Crystals that contain carbon: calculated Poisson's ratio and volume per atom

The following table contains calculated Poisson's ratio and volume per atom for 15 crystals that contain carbon. All calculations used PBE and were run in the unnamed code.

```json
[
  {"crystal": "Li4GeCS6 (Cm)", "Poisson's ratio": 0.320, "volume per atom (Å³)": 20.383},
  {"crystal": "Ag2CS3 (Cmc2_1)", "Poisson's ratio": 0.346, "volume per atom (Å³)": 20.426},
  {"crystal": "Hf2CN (P4/mmm)", "Poisson's ratio": 0.199, "volume per atom (Å³)": 12.167},
  {"crystal": "Ge5C3 (P-43m)", "Poisson's ratio": 0.193, "volume per atom (Å³)": 14.800},
  {"crystal": "CoCO3 (R-3c)", "Poisson's ratio": 0.310, "volume per atom (Å³)": 9.545},
  {"crystal": "Nb3CN2 (P-6m2)", "Poisson's ratio": 0.245, "volume per atom (Å³)": 11.137},
  {"crystal": "SiC (rock salt)", "Poisson's ratio": 0.184, "volume per atom (Å³)": 8.334},
  {"crystal": "Si6GeSn2C3 (Cm)", "Poisson's ratio": 0.215, "volume per atom (Å³)": 17.597},
  {"crystal": "NbSiC2 (P3m1)", "Poisson's ratio": 0.330, "volume per atom (Å³)": 12.361},
  {"crystal": "Ta2NbC3 (P-3m1)", "Poisson's ratio": 0.228, "volume per atom (Å³)": 11.233},
  {"crystal": "Si10GeC (Cm)", "Poisson's ratio": 0.211, "volume per atom (Å³)": 18.706},
  {"crystal": "Si6Ge2SnC3 (Cm)", "Poisson's ratio": 0.210, "volume per atom (Å³)": 16.864},
  {"crystal": "ZrSnC2 (P3m1)", "Poisson's ratio": 0.309, "volume per atom (Å³)": 16.516},
  {"crystal": "Fe4C (Pm-3m)", "Poisson's ratio": 0.401, "volume per atom (Å³)": 10.632},
  {"crystal": "VSiC2 (P3m1)", "Poisson's ratio": 0.301, "volume per atom (Å³)": 11.034}
]
```

Across the table, the Poisson's ratio is highest for Fe4C (0.401) and lowest for SiC (0.184). The Poisson's ratio and the volume per atom do not appear to be correlated in any obvious way for these crystals. CoCO3 and ZrSnC2 have almost the same Poisson's ratio (0.310 and 0.309) but clearly different values of volume per atom (9.545 Å³ and 16.516 Å³). The densities reported here may be slightly low, as PBE usually yields volumes a little larger than measured.